Table of band gap and mean nearest-neighbour distance for crystals that contain sulfur

Calculated values of band gap and mean nearest-neighbour distance for 17 crystals that contain sulfur follow. Method: PBEsol. Program: VASP. Unlike the other columns, the mean atomic mass comes from the formula alone.

| crystal | structure | band gap (eV) | mean nearest-neighbour distance (Å) | mean atomic mass (u) |
|---|---|---|---|---|
| Be7HgTe2S6 | P3m1 | 0.68 | 2.153 | 44.5 |
| Fe3CoSe2S2 | Pm | 0.00 | 2.196 | 56.1 |
| NaVS3 | R3c | 0.29 | 2.268 | 34.0 |
| Mg3Be3Cd2S8 | Cmm2 | 2.79 | 2.275 | 36.3 |
| MnCoS | P4/nmm | 0.00 | 2.276 | 48.6 |
| Fe2Se3S | Pm | 0.36 | 2.278 | 63.4 |
| RuS2 | rutile | 0.00 | 2.301 | 55.1 |
| TiNbS4 | P2_1/c | 0.00 | 2.380 | 44.8 |
| Na2Mg2CS | Pmm2 | 0.00 | 2.427 | 23.1 |
| Mg4TeSeS2 | Pm | 1.70 | 2.502 | 46.0 |
| Mg6TeSe3S2 | C2 | 2.28 | 2.509 | 47.9 |
| Ta2InSnS4 | P-6m2 | 0.00 | 2.540 | 90.5 |
| HgS | zinc blende | 0.00 | 2.550 | 116.3 |
| Ge4PbS5 | I4/mmm | 0.00 | 2.559 | 65.8 |
| Cd4TeSe2S | P3m1 | 0.00 | 2.618 | 95.9 |
| YAgTeS | R3m | 1.04 | 2.794 | 89.1 |
| SnS | rock salt | 0.00 | 2.870 | 75.4 |

Where the mean nearest-neighbour distance is larger, the mean atomic mass is mostly higher as well. Na2Mg2CS is an exception: its mean nearest-neighbour distance is larger than that of Fe3CoSe2S2 (2.427 Å against 2.196 Å), yet its mean atomic mass is lower (23.1 u against 56.1 u).

Another exception concerns Mg4TeSeS2, whose mean nearest-neighbour distance of 2.502 Å is larger than the 2.278 Å of Fe2Se3S, but whose mean atomic mass of 46.0 u is lower than the 63.4 u of Fe2Se3S. The mean nearest-neighbour distance of HgS (2.550 Å) nearly matches that of Ge4PbS5 (2.559 Å), while the mean atomic mass differs clearly, 116.3 u against 65.8 u.